Sheets that contain bromine: band gap and energy above the bulk

The table below lists the band gap and energy above the bulk of 9 sheets that contain bromine, calculated with r2SCAN+D3(BJ) in GPAW.

| crystal | form | band gap (eV) | energy above the bulk (J/m²) |
|---|---|---|---|
| MoTe4Br | single layer | 1.3 | 0.330 |
| NbSeSBr2 | 2 layers | 1.3 | 0.273 |
| NbS2Br2 | 2 layers | 1.8 | 0.260 |
| Ag2IBr | 3 layers | 1.3 | 0.256 |
| ZrHf2TiBr4N4 | single layer | 1.8 | 0.248 |
| YBr | 3 layers | 0.0 | 0.237 |
| CdGeBr6 | single layer | 1.9 | 0.191 |
| Mg4I5Br3 | 2 layers | 4.4 | 0.185 |
| InBr3 | single layer | 3.6 | 0.174 |

In most cases, a crystal with a higher energy above the bulk has a smaller band gap, though this should be read as a tendency rather than a strict rule. NbS2Br2 is one case that doesn't fit. Its energy above the bulk of 0.260 J/m² is higher than the 0.237 J/m² of YBr. Its band gap of 1.8 eV is larger than the 0.0 eV of YBr. In the table, Mg4I5Br3 has the largest band gap and YBr the smallest, with values of 4.4 eV and 0.0 eV respectively.